The table lists the density and volume per atom of 12 crystals of four elements, calculated with PET-OMAD-S in UPET. The calculations do not produce the mean atomic mass. It follows from the formula.

```
crystal,structure,density (g/cm³),volume per atom (Å³),mean atomic mass (u)
AuBiTeSe,R3m,10.1,25.279,153.13
CsRb3Pb4Br12,Im-3m,4.5,40.346,108.85
MgHgTeSe,P4/mmm,7.4,24.265,107.87
TiPbTeO2,I4mm,8.0,17.127,82.93
GaInAsP,P3m1,5.0,24.077,72.61
NbSnPb2O6,P4/mmm,8.9,13.488,72.20
NiRu5Si3Ge3,Imm2,9.4,12.750,72.18
CdHgW2O8,P2,8.8,12.766,67.39
AlGaIn2O6,Cm,6.1,11.405,42.23
Sc2GaInN4,R-3m,6.2,11.059,41.31
Li5AlAgSn,R3m,3.6,16.603,36.03
Mg4AlInB12,Immm,3.6,9.559,20.49
```

Of all entries, CsRb3Pb4Br12 has the largest volume per atom, at 40.346 Å³, and Mg4AlInB12 the smallest volume per atom, at 9.559 Å³. In most cases, a crystal with a higher mean atomic mass also shows a larger volume per atom.

NiRu5Si3Ge3 runs against this tendency: its mean atomic mass is higher than that of Li5AlAgSn (72.18 u against 36.03 u), yet its volume per atom is smaller (12.750 Å³ against 16.603 Å³). A similar mean atomic mass, 108.85 u for CsRb3Pb4Br12 and 107.87 u for MgHgTeSe, does not bring a similar volume per atom. The values are 40.346 Å³ and 24.265 Å³.